Here 9 crystals of space group Immm are listed with maximum zone-centre phonon frequency without LO shift, density of states near the Fermi level and longitudinal speed of sound. These values were calculated in Quantum ESPRESSO with PBEsol.

| crystal | max. phonon at Γ, no LO shift (cm⁻¹) | DOS within 0.2 eV of the Fermi level (states/eV per atom) | longitudinal speed of sound (km/s) |
|---|---|---|---|
| VPd2 | 232.3 | 0.8 | 5.745 |
| Cu2Pt | 222.5 | 0.4 | 4.559 |
| TiNb2C3 | 651.3 | 0.3 | 9.187 |
| VPt2 | 235.0 | 0.7 | 5.164 |
| NiCu2 | 250.5 | 0.6 | 5.573 |
| Hf2TiC3 | 680.9 | 0.1 | 6.862 |
| FeW2B2 | 665.6 | 0.5 | 6.681 |
| Al2Cu | 346.7 | 0.3 | 5.745 |
| NiW2B2 | 652.7 | 0.3 | 6.552 |

The longitudinal speed of sound and the maximum zone-centre phonon frequency without LO shift tend to rise together in this table. The tendency fails for TiNb2C3 and FeW2B2. The longitudinal speed of sound is 9.187 km/s for TiNb2C3 and 6.681 km/s for FeW2B2. The maximum zone-centre phonon frequency without LO shift is 651.3 cm⁻¹ for TiNb2C3 and 665.6 cm⁻¹ for FeW2B2, so that of TiNb2C3 is lower. Split the table by whether the crystals contain copper. The 3 that do have a mean longitudinal speed of sound of 5.292 km/s. The others have a mean of 6.699 km/s.